For 8 crystals of four elements, this entry gives longitudinal speed of sound, density and elastic constant C13 as obtained from SevenNet-l3i5 calculations in SevenNet 0.13.0.

| crystal | longitudinal speed of sound (km/s) | density (g/cm³) | C13 (GPa) |
|---|---|---|---|
| AlCoNiRe (P4mm) | 5.78 | 11.09 | 248.95 |
| Ti2RuBiO6 (R3) | 5.29 | 7.14 | 123.54 |
| Gd2TiAlO6 (P4/mmm) | 6.56 | 7.21 | 118.26 |
| Ba2TiWO6 (P4/mmm) | 5.88 | 7.22 | 102.49 |
| Al2Ga5BiO12 (R3) | 6.39 | 6.39 | 93.17 |
| KNaNb2O6 (R3) | 5.70 | 4.27 | 62.19 |
| AlGaIn2Se6 (R3) | 3.73 | 5.49 | 39.57 |
| AlGaCdTe4 (I-4) | 2.92 | 5.04 | 21.10 |

Crystals with a higher elastic constant C13 tend to have a higher density as well. Compared with Ba2TiWO6, Ti2RuBiO6 has a higher elastic constant C13, 123.54 GPa against 102.49 GPa. Even so, its density of 7.14 g/cm³ is lower than that of Ba2TiWO6, 7.22 g/cm³. The density ranges from 4.27 g/cm³ for KNaNb2O6 to 11.09 g/cm³ for AlCoNiRe.